Point defects in crystals that contain nitrogen: change in volume per atom and distance to the site's neighbours

I ran 11 point defects in crystals that contain nitrogen through CP2K at the LDA level. The table gives their change in volume per atom and distance to the site's neighbours.

| crystal | crystal structure | defect | change in volume (%) | mean distance to neighbours (Å) |
|---|---|---|---|---|
| AlIn3P3N | Amm2 | 16.7% Ge | 0.2 | 2.3005 |
| Sc5GaN6 | P4/mmm | 16.7% Si | 17.1 | 2.8107 |
| YSc4N5 | I4/mmm | 20% O | -1.4 | 2.3098 |
| AlBN2 | C222 | 25% Si, +3% biaxial strain in the (110) plane | 3.9 | 1.7773 |
| Al2B3N5 | Cm | 20% C | 1.6 | 1.5502 |
| In3AsPN | P3m1 | 5.56% Sn | 0.5 | 2.4994 |
| YScInN3 | C2/m | 16.7% Cd | 0.3 | 2.4551 |
| AlGaPN | P3m1 | Si-doped, cell of 36 atoms | 0.0 | 2.2819 |
| Y2C3N6 | C2/m | 8.33% As | 22.0 | 1.7736 |
| YSc2InN4 | Pmm2 | 12.5% C, +2% biaxial strain in the (001) plane | 0.4 | 2.3436 |
| B4AsN3 | Pmm2 | 6.25% Ge | 4.4 | 1.8528 |

I looked for a relation between distance to the site's neighbours and change in volume per atom. In this table there isn't a clear one. Compare AlBN2 with 25% Si and Y2C3N6 with 8.33% As. Their distances to the site's neighbours are close, 1.7773 Å and 1.7736 Å. Their changes in volume per atom, 3.9 % and 22.0 %, are clearly apart. The largest change in volume per atom in the table belongs to Y2C3N6 with 8.33% As (22.0 %). The smallest belongs to YSc4N5 with 20% O (-1.4 %).